Calculations with PBE in GPAW give the work function and density of states near the Fermi level of the 17 films that contain titanium shown in the table. Structural relaxation was carried out separately, with PBEsol, prior to these calculations.

| crystal | crystal structure | film | work function (eV) | DOS within 0.2 eV of the Fermi level (states/eV per atom) |
|---|---|---|---|---|
| ZrTiSi2Ge2(100) | C2 | 4.4 Å | 4.1 | 0.59 |
| TiH2(101) | I4/mmm | 7.6 Å | 4.1 | 0.51 |
| TiVCN(11-20) | R3m | 7.4 Å | 3.7 | 0.55 |
| Ti2Ga3Ge3(100) | – | 8 Å, Ge at the surface | 4.3 | 0.47 |
| TiTaCo2Si2(100) | Pmn2_1 | 7.3 Å | 4.5 | 1.08 |
| TiTaNi2Si4(100) | – | 8 Å, Ta at the surface | 4.4 | 0.50 |
| Ti2N(110) | I4_1/amd | 4.4 Å | 3.2 | 1.26 |
| ZrTiSi2(010) | Pmn2_1 | 20.1 Å | 2.6 | 0.46 |
| HfTiSi2Ge2(100) | C2 | 6.5 Å | 4.1 | 0.56 |
| HfTiSiC(100) | Pmn2_1 | 6.1 Å | 3.2 | 0.84 |
| Ti2WSi3Ge3(100) | – | 8 Å, Ge at the surface | 4.7 | 0.54 |
| TiW2(0001) | CdI2 type | 16.5 Å | 4.0 | 1.00 |
| Ti3BSe2(100) | – | 10 Å, B at the surface | 5.0 | 0.69 |
| TiS(11-20) | WC type | 11.3 Å | 3.6 | 0.75 |
| TiSi(100) | Pnma | 16.1 Å | 2.9 | 0.50 |
| Hf2TiC3(10-10) | P-3m1 | 5.5 Å | 3.7 | 0.50 |
| HfTiSi2(11-20) | R-3m | 5.7 Å | 4.4 | 0.80 |

Reading down the work function column, the largest value is that of Ti3BSe2(100), 5.0 eV, and the smallest value is that of ZrTiSi2(010), 2.6 eV. No clear trend connects the work function with the density of states near the Fermi level for these crystals.